The effective hole mass, effective electron mass and band gap of crystals of four elements

The following table gives calculated values for 9 crystals of four elements: the effective hole mass, effective electron mass and band gap, obtained with PBEsol in CP2K. The structures used here come from an earlier relaxation with r2SCAN. The mean atomic mass is not a result of the calculations. It follows directly from the chemical formula.

```
crystal               hole mass (mₑ)  electron mass (mₑ)  mean atomic mass (u)  band gap (eV)
Na2WSnO6 (R-3)                 3.393               0.583                 44.45          2.847
Ba3BPO7 (P6_3mc)               1.778               0.582                 47.15          3.409
LiWBiO6 (Imma)                 3.249               0.785                 55.08          1.443
LaZrNO2 (I2_12_12_1)           1.162               0.582                 55.23          2.119
Rb2YAgCl6 (Fm-3m)              0.859               0.373                 58.04          3.414
Al2In3As3P2 (Cm)               0.139               0.060                 68.51          0.755
SrTa2Bi2O9 (I4/mmm)            1.495               0.420                 72.25          2.154
MgCd6Te6Se (Cm)                0.155               0.060                110.24          0.622
ZnCd6Te6Se (Cm)                0.117               0.046                113.17          0.474
```

There is a general trend in the table. When the mean atomic mass is higher, the band gap is in most cases smaller. Compare Rb2YAgCl6 with Na2WSnO6: the mean atomic mass is higher for Rb2YAgCl6 (58.04 u) than for Na2WSnO6 (44.45 u), while the band gap of Rb2YAgCl6 (3.414 eV) is larger than that of Na2WSnO6 (2.847 eV). This is an exception to the tendency. Of the crystals in the table, Rb2YAgCl6 has the largest band gap (3.414 eV) and ZnCd6Te6Se has the smallest band gap (0.474 eV). The 5 crystals that contain oxygen have a mean band gap of 2.394 eV. For the others, the mean is 1.316 eV. Not all of these crystals are known to exist outside of calculations, and results of this kind do not decide whether they can be made.